Computed work function and density of states near the Fermi level across films that contain tungsten

This page gives calculated work function and density of states near the Fermi level for 14 films that contain tungsten. The calculations were done in SIESTA at the AM05 level. The crystal structures had been relaxed with PBEsol before these calculations.

| crystal | crystal structure | film | work function (eV) | DOS within 0.2 eV of the Fermi level (states/eV per atom) |
|---|---|---|---|---|
| WSi2(001) | I4/mmm | 15.6 Å | 4.416 | 0.346 |
| WMoSi4(100) | C2/m | 11.7 Å | 4.357 | 0.401 |
| NbWMoSi6(001) | – | 10 Å, Nb at the surface | 4.429 | 0.458 |
| W4Mo(0001) | R-3m | 18.2 Å | 3.705 | 0.472 |
| WP2(100) | C2/m | 7.4 Å | 4.642 | 0.495 |
| WMoSi3Ge(010) | Amm2 | 9.1 Å | 4.164 | 0.511 |
| Ta3W2C5(11-20) | – | 8 Å, W at the surface | 4.109 | 0.576 |
| Ta2WMo2(100) | C2/m | 19.4 Å | 3.552 | 0.582 |
| Ag2W3(010) | Fmmm | 8.9 Å | 4.389 | 0.758 |
| Ta2WSi6(001) | C222 | 6.5 Å | 3.923 | 0.772 |
| ZrWC2(11-20) | P-6m2 | 4.6 Å | 3.117 | 0.790 |
| NbW2Mo2(010) | Fmm2 | 9.0 Å | 4.309 | 0.822 |
| CoNiW2(110) | Pmmm | 8.6 Å | 4.772 | 0.986 |
| TiCuRuW(110) | P4mm | 6.6 Å | 4.523 | 1.010 |

CoNiW2(110) comes out with the largest work function, at 4.772 eV, while ZrWC2(11-20) has the smallest work function, at 3.117 eV. In this table the work function and the density of states near the Fermi level do not seem to be related in any clear way. WMoSi4(100) and NbW2Mo2(010) have nearly the same work function (4.357 eV and 4.309 eV), but clearly different densities of states near the Fermi level (0.401 states/eV per atom and 0.822 states/eV per atom).